The following table gathers the minimum direct gap and volume per atom of 6 crystals of space group I-4. All values come from calculations with PBE+D3(BJ), carried out in SIESTA.

```
crystal,minimum direct gap (eV),volume per atom (Å³)
Al2CdTe4,1.842,32.0
Ga2CdTe4,1.117,32.2
In2CdTe4,0.800,35.2
CaLa4HgSe8,0.731,26.0
SrLa4HgSe8,0.685,26.6
Cu2ZnSnS4,0.250,19.8
```

- The volume per atom is largest for In2CdTe4, where it reaches 35.2 Å³, and smallest for Cu2ZnSnS4, where it comes to 19.8 Å³.
- We can see a general tendency here: where the minimum direct gap is larger, the volume per atom is mostly larger as well.
- Looking closely, Al2CdTe4 and In2CdTe4 do not fit the pattern. The minimum direct gap is 1.842 eV for Al2CdTe4 and 0.800 eV for In2CdTe4, while the volume per atom is 32.0 Å³ for Al2CdTe4 and 35.2 Å³ for In2CdTe4, so the volume per atom of Al2CdTe4 is smaller.
- In the series Al2CdTe4 32.0 Å³, Ga2CdTe4 32.2 Å³, In2CdTe4 35.2 Å³, only one element changes, moving down a group of the periodic table, and the volume per atom rises at every step.